# Substitution energy and maximum gap near the Fermi level for a set of point defects in crystals that contain selenium

Calculated substitution energy and maximum gap near the Fermi level are given for 14 point defects in crystals that contain selenium. The calculations used PBE and were run in Quantum ESPRESSO 7.5.

```
crystal   crystal structure                                                               defect  substitution energy (eV)  max. gap near the Fermi level (eV)
Cd5Te4Se                 Cm                                            S-doped, cell of 30 atoms                     −0.25                                0.47
Cd4Te3Se               P3m1                                            S-doped, cell of 32 atoms                     −0.24                                0.28
BaCu2Se2             I4/mmm                                           Cl-doped, cell of 25 atoms                      0.26                                0.72
Zn4TeSe3              P-43m                                            P-doped, cell of 32 atoms                      1.07                                1.06
Zn3Se2S                P3m1                                           Cl-doped, cell of 24 atoms                      1.09                                1.19
Mg2TeSe               P-4m2                                            I-doped, cell of 32 atoms                      1.15                                1.78
Sb2TeSe2                  –                                    Bi-doped, sheet, cell of 35 atoms                      1.24                                0.62
Li2Se          antifluorite                                           Cl-doped, cell of 48 atoms                      1.30                                2.76
GaCuSeS          I2_12_12_1                                           Hg-doped, cell of 32 atoms                      1.55                                0.22
Li3LaSeC               P3m1                                            P-doped, cell of 24 atoms                      1.76                                1.49
Cd4TeSe3               P3m1  P-doped, +2.4% biaxial strain in the (0001) plane, cell of 32 atoms                      2.07                                0.33
Zn6SeS5                P3m1                                            B-doped, cell of 36 atoms                      3.39                                1.18
ZnCdSeS                P3m1    N-doped, −1% biaxial strain in the (0001) plane, cell of 36 atoms                      3.39                                0.95
Sc4Se3S3                  –                                    Pb-doped, sheet, cell of 20 atoms                      4.19                                0.79
```

No clear relation between the substitution energy and the maximum gap near the Fermi level is apparent in this table. For the 5 crystals in the table that contain sulfur, the substitution energy averages 2.72 eV. The remaining crystals average 0.93 eV. All defects are treated as neutral, with energies for atoms exchanged with the pure elements.